## Distance to the site's neighbours, substitution energy and change in volume per atom for a set of point defects in crystals that contain carbon

Shown below are 19 point defects in crystals that contain carbon with their distance to the site's neighbours, substitution energy and change in volume per atom. All values were calculated with MACE-MPA-0 using MACE.

```
crystal,crystal structure,defect,mean distance to neighbours (Å),substitution energy (eV),change in volume (%)
Hf3CN2,P2/m,"S-doped, cell of 24 atoms",2.433,2.4,3.070
Ta3NbC4,P-6m2,"Cl-doped, cell of 32 atoms",2.458,2.3,2.732
Ca3TeC,Pm-3m,"I-doped, cell of 35 atoms",3.636,1.4,1.334
SiSnC2,P3m1,"Ge-doped, cell of 36 atoms",2.053,1.0,0.806
Zr4Al2CN,P-3m1,"P-doped, cell of 32 atoms",2.456,0.4,2.082
Ti3Ta3Al2C4,P3m1,"Zr-doped, cell of 48 atoms",2.236,0.3,1.027
HfMoCN,P3m1,"Zr-doped, cell of 36 atoms",2.341,0.2,0.186
TaSi3C4,P3m1,"Nb-doped, cell of 32 atoms",2.149,0.0,0.070
ZrC,rock salt,"P-doped, cell of 32 atoms",2.501,0.0,2.101
ZrSiC2,R3m,"Al-doped, cell of 28 atoms",2.194,-0.1,1.365
TaSiC2,P6_3mc,"P-doped, cell of 32 atoms",2.277,-0.2,2.873
Ta4NbC5,C2/m,"B-doped, cell of 30 atoms",2.257,-0.3,0.505
Nb2C,CdI2 type,"Ti-doped, cell of 27 atoms",2.163,-0.3,-0.309
Si7C,Pmm2,"In-doped, cell of 32 atoms",2.602,-0.4,5.845
Si3C,P3m1,"B-doped, cell of 36 atoms",1.992,-0.4,0.342
VC,rock salt,"B-doped, cell of 32 atoms",2.148,-0.4,0.458
Si2GeC,P6_3mc,"P-doped, cell of 32 atoms",2.300,-0.5,6.245
Si4Ge3C,Amm2,"Al-doped, cell of 32 atoms",2.152,-0.7,0.069
Sn2PbC3,P3m1,"Al-doped, cell of 24 atoms",2.086,-0.8,-1.720
```

The largest change in volume per atom in the table belongs to P-doped Si2GeC (6.245 %), the smallest to Al-doped Sn2PbC3 (-1.720 %). Crystals with a larger distance to the site's neighbours tend to have a larger change in volume per atom as well. One counterexample is I-doped Ca3TeC, whose distance to the site's neighbours of 3.636 Å is larger than that of P-doped Si2GeC (2.300 Å), although its change in volume per atom, 1.334 %, is smaller than the 6.245 % of P-doped Si2GeC. Although their distance to the site's neighbours is almost identical, at 2.277 Å for P-doped TaSiC2 and 2.300 Å for P-doped Si2GeC, the two differ clearly in change in volume per atom, with 2.873 % and 6.245 %.